Here, 16 bismuth-doped crystals that contain selenium are listed with their distance to the site's neighbours, substitution energy and change in volume per atom. Each value was computed with r2SCAN in the unnamed plane-wave code.

```
crystal       crystal structure                                                                 defect  mean distance to neighbours (Å)  substitution energy (eV)  change in volume (%)
CdSe                zinc blende                                             Bi-doped, cell of 32 atoms                             2.85                      2.49                  2.76
Ga2CuAsSe2                I-4m2                                             Bi-doped, cell of 30 atoms                             2.65                      1.94                  2.24
Ba3In2SeO5               P4/mmm                                             Bi-doped, cell of 44 atoms                             3.93                      3.31                  1.83
CuAgHgSiSe4                 I-4                                             Bi-doped, cell of 32 atoms                             2.87                      0.79                  1.80
Cd2TeSe                    P3m1                                             Bi-doped, cell of 32 atoms                             3.03                      2.32                  1.74
Zn5Be2Se3S4                 R3m                                             Bi-doped, cell of 42 atoms                             2.54                      3.70                  1.60
MgSe                  rock salt                                             Bi-doped, cell of 54 atoms                             2.88                      4.25                  1.50
Cu3SbSe4                 Pmn2_1                                             Bi-doped, cell of 32 atoms                             2.74                      1.18                  1.45
CdHgTeSe                    R3m                                             Bi-doped, cell of 28 atoms                             2.82                      2.12                  1.42
CdCu2SnSe4                I-42m                                             Bi-doped, cell of 32 atoms                             2.76                      1.03                  1.32
Zn3SeS2                    P3m1                                             Bi-doped, cell of 48 atoms                             2.60                      3.24                  1.29
Se                       P3_121  Bi-doped, −2.25% biaxial strain in the (0001) plane, cell of 27 atoms                             2.74                      0.09                  1.27
CuRh2Se4                 spinel                                             Bi-doped, cell of 28 atoms                             2.66                      0.90                  1.24
NiCu2SnSe4                  I-4                                             Bi-doped, cell of 32 atoms                             2.75                      0.74                  1.05
Ga4SnSb2Se                I-42m                                             Bi-doped, cell of 40 atoms                             2.71                      0.49                  0.53
Ge2Sn4Te3Se3                 Pm                                             Bi-doped, cell of 24 atoms                             3.08                      0.90                 −0.62
```

There is no obvious pattern linking the distance to the site's neighbours to the change in volume per atom in these data. The distance to the site's neighbours ranges from 2.54 Å for Bi-doped Zn5Be2Se3S4 to 3.93 Å for Bi-doped Ba3In2SeO5. Bi-doped Cd2TeSe has a distance to the site's neighbours of 3.03 Å, and Bi-doped Ge2Sn4Te3Se3 has 3.08 Å. These are nearly the same. Their values of change in volume per atom, 1.74 % and −0.62 %, are clearly different. All defects here carry no charge. The energies refer to atoms exchanged with the pure elements.